Table of bulk moduli for crystals of space group Pm-3m

This log entry collects the bulk moduli of 9 crystals of space group Pm-3m, calculated at the r2SCAN level in the unnamed code. Unlike the other columns, the mean atomic mass was not obtained from the calculations. It follows from the formula.

```json
[
  {"crystal": "Ni3CuN", "mean atomic mass (u)": 50.73, "bulk modulus (GPa)": 219},
  {"crystal": "TiCo3", "mean atomic mass (u)": 56.17, "bulk modulus (GPa)": 202},
  {"crystal": "TaO3", "mean atomic mass (u)": 57.24, "bulk modulus (GPa)": 203},
  {"crystal": "BaTaO3", "mean atomic mass (u)": 73.26, "bulk modulus (GPa)": 195},
  {"crystal": "ZrCu", "mean atomic mass (u)": 77.39, "bulk modulus (GPa)": 126},
  {"crystal": "CsGeBr3", "mean atomic mass (u)": 89.05, "bulk modulus (GPa)": 26},
  {"crystal": "MgAu", "mean atomic mass (u)": 110.64, "bulk modulus (GPa)": 92},
  {"crystal": "GdPd3", "mean atomic mass (u)": 119.13, "bulk modulus (GPa)": 136},
  {"crystal": "ErPt3", "mean atomic mass (u)": 188.12, "bulk modulus (GPa)": 193}
]
```

Set side by side, bulk modulus and mean atomic mass mostly run against each other, a higher bulk modulus going with a lower mean atomic mass. An exception is ErPt3 against CsGeBr3. Its bulk modulus is higher (193 GPa against 26 GPa), yet its mean atomic mass is higher (188.12 u against 89.05 u).